I ran r2SCAN+D3(BJ) calculations in the unnamed code for 15 crystals that contain oxygen, and the table collects the resulting band gaps. All structures were first relaxed with PBE, and the calculations start from those. No calculation lies behind the mean atomic mass. The formula fixes it.

| crystal | mean atomic mass (u) | band gap (eV) |
|---|---|---|
| Ta2NbVO10 (Amm2) | 47.6 | 2.23 |
| Zn3CdO4 (P3m1) | 46.6 | 0.58 |
| Na2Nb2Te3O3 (R3m) | 66.3 | 0.00 |
| Li2PdO2 (Immm) | 30.5 | 1.54 |
| NbWO4 (Cmmm) | 56.8 | 0.00 |
| La2LuYO6 (Pm) | 63.8 | 4.37 |
| Na2Nb2S3O3 (R3) | 37.6 | 1.33 |
| Lu4NbAlO10 (Cc) | 61.2 | 3.94 |
| Zr3NbO8 (Pmm2) | 41.2 | 0.00 |
| Ta2NbSbO10 (Amm2) | 52.6 | 3.35 |
| Ta2O5 (Pmmn) | 63.1 | 2.83 |
| NbMoO4 (Cmmm) | 42.1 | 0.00 |
| TaNbO4 (Cmmm) | 56.3 | 0.00 |
| Zr3HfO8 (Pmm2) | 48.3 | 4.69 |
| Zr3TiO8 (Pmm2) | 37.5 | 2.97 |

The mean atomic mass barely separates Ta2NbVO10 (47.6 u) from Zr3HfO8 (48.3 u). The band gap does, at 2.23 eV against 4.69 eV. In this table I find no clear connection between the mean atomic mass and the band gap. Averaging the band gap gives 1.21 eV for the 9 crystals that contain niobium and 2.83 eV for all the others.